The table below lists the calculated Young's modulus, maximum zone-centre phonon frequency without LO shift, mean nearest-neighbour distance and transverse speed of sound of 15 crystals of space group Imm2, obtained with PET-OMAD-S in UPET.

```
crystal     Young's modulus (GPa)  max. phonon at Γ, no LO shift (cm⁻¹)  mean nearest-neighbour distance (Å)  transverse speed of sound (km/s)
Si3GeC2                    259.35                                   751                                 1.98                              5.28
HfTaVC3                    393.60                                   711                                 2.17                              3.69
Ti2VCN2                    419.06                                   694                                 2.06                              5.47
Al2BAsP2                   135.73                                   688                                 2.13                              4.16
HfTa2Nb2C5                 385.95                                   653                                 2.22                              3.62
Ti2RuMoN2                  292.59                                   612                                 2.06                              3.81
YScInN3                    249.78                                   534                                 2.28                              3.96
Si5Sn                      101.35                                   488                                 2.38                              3.49
Si7Ge3                     118.75                                   486                                 2.36                              3.77
Si4GeSn                     97.65                                   457                                 2.42                              3.20
Al2Ga2InP5                 100.68                                   452                                 2.38                              3.29
SrZrAl2Ge2                  79.29                                   435                                 2.63                              2.43
AlGa2As2P                   97.32                                   412                                 2.39                              2.96
Cd2HgS3                     44.13                                   288                                 2.53                              1.66
Zn3TeSeS                    69.29                                   277                                 2.43                              2.25
```

The mean nearest-neighbour distance and the transverse speed of sound tend to run counter to each other, with a larger mean nearest-neighbour distance generally accompanied by a lower transverse speed of sound. Still, there are departures from the trend, such as YScInN3 and HfTaVC3. Here YScInN3 has the larger mean nearest-neighbour distance, at 2.28 Å against 2.17 Å, while its transverse speed of sound is higher, at 3.96 km/s against 3.69 km/s. The tendency fails for Si7Ge3 and HfTa2Nb2C5 too. Here Si7Ge3 is the one with the larger mean nearest-neighbour distance, 2.36 Å as opposed to 2.22 Å, while its transverse speed of sound is higher than that of HfTa2Nb2C5 (3.77 km/s and 3.62 km/s). Among these crystals, SrZrAl2Ge2 has the largest mean nearest-neighbour distance at 2.63 Å, while Si3GeC2 has the smallest at 1.98 Å.